Here we collect 17 crystals that contain nitrogen together with their mean nearest-neighbour distance and elastic constant C11. Every value was calculated with PET-OMat-S, using UPET.

| crystal | mean nearest-neighbour distance (Å) | C11 (GPa) |
|---|---|---|
| AlIn2P2N (P3m1) | 2.30 | 128 |
| TiNbCr2N2 (P4mm) | 2.04 | 436 |
| Zr5CN4 (I4/m) | 2.30 | 451 |
| YSc2In2N5 (R3m) | 2.31 | 328 |
| Hf5GeN8 (I-4) | 1.98 | 139 |
| RbCrCuN2 (P-4m2) | 2.18 | 117 |
| Ti8Al2C3N3 (P3m1) | 2.20 | 357 |
| Ti3Cr2MoN6 (P-6) | 2.00 | 401 |
| NbCrCN (R3m) | 2.10 | 462 |
| RbNbN2 (R-3m) | 2.34 | 300 |
| Al2GaAsN4 (I-42m) | 1.96 | 201 |
| SiGe4SnN8 (R3m) | 1.92 | 442 |
| Sc2Ga3InN6 (P31m) | 2.01 | 231 |
| ZrRu2N3 (P-3m1) | 2.14 | 534 |
| GaB3P2N2 (P3m1) | 1.81 | 316 |
| ZnCdIN (R3m) | 2.48 | 100 |
| Y2ScGaN4 (P-42m) | 2.11 | 167 |

Of all the crystals in the table, ZrRu2N3 has the highest elastic constant C11, 534 GPa, and ZnCdIN the lowest, 100 GPa. Knowing the elastic constant C11 of a crystal in this table tells us little about its mean nearest-neighbour distance.